For 8 crystals of space group Pmm2 that contain phosphorus, the band gaps given here come from r2SCAN+rVV10 calculations run in VASP. Structures used here come from an earlier relaxation with PBEsol. Values of mean atomic mass come from the chemical formula rather than from the calculations. The calculations cover crystals that may never have been made. They do not show which of them can be prepared.

```
crystal,band gap (eV),mean atomic mass (u)
Ga8SbAs6P,0.8,72.5
Al2In2As3P,1.4,67.4
Ga4Sb3P,0.3,84.4
TaNbP2,0.0,84.0
Pd3AsP,0.0,85.0
Al4SbAs2P,1.2,51.3
AgAsPI,0.0,85.2
CuPd2AsP,0.0,76.5
```

A larger band gap generally goes with a lower mean atomic mass across these crystals. The tendency does not hold for Ga4Sb3P and CuPd2AsP. With a larger band gap (0.3 eV against 0.0 eV), Ga4Sb3P still has a higher mean atomic mass (84.4 u against 76.5 u).